For 18 crystals that contain niobium, we calculated the mean nearest-neighbour distance, density and formation energy with LDA, using VASP. The results are collected in the table that follows.

<table>
<tr><th>crystal</th><th>structure</th><th>mean nearest-neighbour distance (Å)</th><th>density (g/cm³)</th><th>formation energy (eV/atom)</th></tr>
<tr><td>K2Li8TaNbO10</td><td>P1</td><td>1.9555</td><td>4.15</td><td>-2.5869</td></tr>
<tr><td>NaNbAg2S4</td><td>I-42m</td><td>2.3751</td><td>4.19</td><td>-0.6961</td></tr>
<tr><td>NbSi2</td><td>P6/mmm</td><td>2.5537</td><td>5.72</td><td>-0.1304</td></tr>
<tr><td>Sr4Ti2NbSnO12</td><td>I4/mmm</td><td>2.0983</td><td>5.76</td><td>-3.2662</td></tr>
<tr><td>NbV4Si3</td><td>I4/mcm</td><td>2.4241</td><td>5.98</td><td>-0.5337</td></tr>
<tr><td>TiNbCrN3</td><td>P-3m1</td><td>2.0743</td><td>6.97</td><td>-1.3509</td></tr>
<tr><td>TiNb2C</td><td>P6_3/mmc</td><td>2.3613</td><td>7.01</td><td>-0.2548</td></tr>
<tr><td>NbMoB4</td><td>Pmmm</td><td>1.9609</td><td>7.31</td><td>-0.5453</td></tr>
<tr><td>TaNbP2</td><td>P3m1</td><td>2.3900</td><td>7.55</td><td>-0.1461</td></tr>
<tr><td>TaNbCu2O6</td><td>R-3</td><td>1.9440</td><td>7.72</td><td>-2.3105</td></tr>
<tr><td>TiNbPb2O6</td><td>Pmm2</td><td>2.0680</td><td>8.63</td><td>-2.5138</td></tr>
<tr><td>NbMn2</td><td>P6_3/mmc</td><td>2.4661</td><td>9.00</td><td>-0.1870</td></tr>
<tr><td>TaNbV2CN3</td><td>P4mm</td><td>2.0997</td><td>9.34</td><td>-1.1590</td></tr>
<tr><td>Nb6AlAu</td><td>Pm-3</td><td>2.6442</td><td>9.51</td><td>-0.1570</td></tr>
<tr><td>NbPtSi2</td><td>P4/mmm</td><td>2.6458</td><td>10.06</td><td>-0.5471</td></tr>
<tr><td>TaNbVN3</td><td>P3m1</td><td>2.1366</td><td>10.37</td><td>-1.5322</td></tr>
<tr><td>Hf3Nb2Ga3</td><td>P6_3/mcm</td><td>2.6907</td><td>11.04</td><td>-0.5054</td></tr>
<tr><td>Hf2TaNbCN3</td><td>P4mm</td><td>2.1853</td><td>13.03</td><td>-1.5512</td></tr>
</table>

No crystal here exceeds Hf3Nb2Ga3 in mean nearest-neighbour distance, which reaches 2.6907 Å, and none falls below TaNbCu2O6, at 1.9440 Å. As a rule of thumb, the formation energy follows the mean nearest-neighbour distance here. A crystal whose mean nearest-neighbour distance is larger mostly has a formation energy that is higher. Compare Hf2TaNbCN3 and NbMoB4: the mean nearest-neighbour distance is larger for Hf2TaNbCN3 (2.1853 Å, against 1.9609 Å), while the formation energy is lower (-1.5512 eV/atom, against -0.5453 eV/atom). Compare NbMoB4 and TaNbCu2O6. Their mean nearest-neighbour distance hardly differs, at 1.9609 Å and 1.9440 Å, while their formation energy is clearly apart, at -0.5453 eV/atom and -2.3105 eV/atom.